# Worked example: formation energy, transverse speed of sound and mean nearest-neighbour distance for crystals of three elements

We consider 12 crystals of three elements. For each of them, formation energy, transverse speed of sound and mean nearest-neighbour distance were calculated with PET-OMat-S, using UPET.

```
crystal,structure,formation energy (eV/atom),transverse speed of sound (km/s),mean nearest-neighbour distance (Å)
HfCrN2,P4/mmm,-1.12,3.56,2.1819
BaCu2S3,Cmcm,-0.78,1.54,2.4465
HfIrSi2,Pmma,-0.55,2.35,2.5493
TaAlFe2,Heusler,-0.45,3.69,2.5558
Li2ZnGe,F-43m,-0.34,2.80,2.6674
BaPt2B2,I4/mmm,-0.34,2.32,2.4356
ZnAl4Pd,I422,-0.27,2.00,2.6262
GaIn3Sb4,P-43m,-0.11,1.85,2.7807
AlCoCu2,R3m,-0.02,2.65,2.5061
In2SbP,C222,0.10,1.86,2.8397
In2Cu2Bi,P3m1,0.11,1.11,2.7733
CuAg2Ru,P3m1,0.27,2.13,2.6849
```

Compare any two crystals in the table. In most cases, the one with the higher formation energy also has the larger mean nearest-neighbour distance. An example against the trend is AlCoCu2 compared with Li2ZnGe. With -0.02 eV/atom against -0.34 eV/atom, AlCoCu2 has the higher formation energy. Its mean nearest-neighbour distance, however, is smaller: 2.5061 Å against 2.6674 Å. We find the same kind of exception for BaPt2B2 and HfIrSi2. Here BaPt2B2 has the higher formation energy, -0.34 eV/atom compared with -0.55 eV/atom. Its mean nearest-neighbour distance should then follow the tendency. Instead, the mean nearest-neighbour distance of BaPt2B2 is smaller, at 2.4356 Å compared with 2.5493 Å for HfIrSi2. Split the table into two groups. The 3 crystals that contain indium have a mean formation energy of 0.03 eV/atom. The others have a mean of -0.40 eV/atom.